**Crystals that contain indium: effective electron mass and band gap**

Listed here are 7 crystals that contain indium together with their effective electron mass and band gap. The values were computed with r2SCAN+rVV10 in VASP. The crystal structures had been relaxed beforehand with a different method, PBEsol.

```json
[
  {"crystal": "InTlI2", "structure": "P4/mmm", "electron mass (mₑ)": 0.273, "band gap (eV)": 1.1},
  {"crystal": "TaInGe2O6", "structure": "P4/mmm", "electron mass (mₑ)": 0.283, "band gap (eV)": 1.0},
  {"crystal": "AlInO3", "structure": "P6_3/mmc", "electron mass (mₑ)": 0.289, "band gap (eV)": 3.0},
  {"crystal": "Al2Ga2InP5", "structure": "I-4m2", "electron mass (mₑ)": 0.322, "band gap (eV)": 1.6},
  {"crystal": "RbInH4", "structure": "I-4m2", "electron mass (mₑ)": 0.405, "band gap (eV)": 3.8},
  {"crystal": "Sc2AlIn2N5", "structure": "R3m", "electron mass (mₑ)": 0.452, "band gap (eV)": 1.4},
  {"crystal": "ScInSi2O7", "structure": "C2/m", "electron mass (mₑ)": 0.486, "band gap (eV)": 4.2}
]
```

A larger band gap mostly goes together with a larger effective electron mass in this table. Compared with Sc2AlIn2N5, AlInO3 has a larger band gap, 3.0 eV against 1.4 eV. Its effective electron mass, however, is smaller: 0.289 mₑ against 0.452 mₑ.